Crystals of space group I-4m2: elastic constant C33 and shear modulus

What follows is a table of elastic constant C33 and shear modulus for 12 crystals of space group I-4m2, all of it calculated with PBEsol in VASP 6.6.1.

| crystal | C33 (GPa) | shear modulus (GPa) |
|---|---|---|
| Li2LuInO4 | 77 | 51 |
| Be2Cd3Se4S | 97 | 23 |
| Ga2CuPSe2 | 108 | 36 |
| AlB2SbP2 | 214 | 76 |
| ScAl2N3 | 244 | 69 |
| Si5C | 200 | 69 |
| Ga5SbP4 | 120 | 47 |
| MgZn2Se2S | 85 | 23 |
| Al2Ga2InP5 | 123 | 45 |
| KLiZnTe2 | 39 | 11 |
| Hg3Se2S | 64 | 15 |
| HfPtRuSi2 | 383 | 95 |

The elastic constants C33 range from 39 GPa for KLiZnTe2 up to 383 GPa for HfPtRuSi2. The shear modulus and the elastic constant C33 largely move in step: the higher the one, the higher the other, as a rule. Li2LuInO4 and Ga2CuPSe2 break the pattern. With 51 GPa, Li2LuInO4 has the higher shear modulus (against 36 GPa for Ga2CuPSe2), while its elastic constant C33 of 77 GPa is lower than the 108 GPa of Ga2CuPSe2. Averaging the elastic constant C33 gives 88 GPa for the 4 crystals that contain selenium and 175 GPa for all the others. A calculation of this kind cannot settle whether every crystal here can be made, and a few of them exist only on paper.